The minimum direct gaps of crystals that contain aluminium

For this part of the work we calculated the minimum direct gaps of 7 crystals that contain aluminium, using revTPSS as implemented in VASP, and the results are collected in the table below. Structural relaxation had already been carried out with PBE before these values were calculated. No calculation stands behind the mean atomic mass, which we obtained from the formula of each crystal.

| crystal | structure | mean atomic mass (u) | minimum direct gap (eV) |
|---|---|---|---|
| Al4Sb3P | P-43m | 63 | 1.014 |
| AlBiO4 | P3_121 | 50 | 1.451 |
| ZrAl2PbO6 | R32 | 45 | 2.951 |
| BaZrAl2O6 | R32 | 38 | 3.221 |
| LaYAl2O6 | R32 | 38 | 4.696 |
| AlGaF6 | R-3 | 26 | 6.035 |
| ScAlMgO4 | R3m | 23 | 4.214 |

The minimum direct gap ranges from 1.014 eV for Al4Sb3P up to 6.035 eV for AlGaF6. As the minimum direct gap becomes larger, the mean atomic mass generally becomes lower, though a few crystals may depart from this pattern. Against this trend, LaYAl2O6 combines a larger minimum direct gap than ScAlMgO4 (4.696 eV versus 4.214 eV) with a mean atomic mass that is higher (38 u versus 23 u).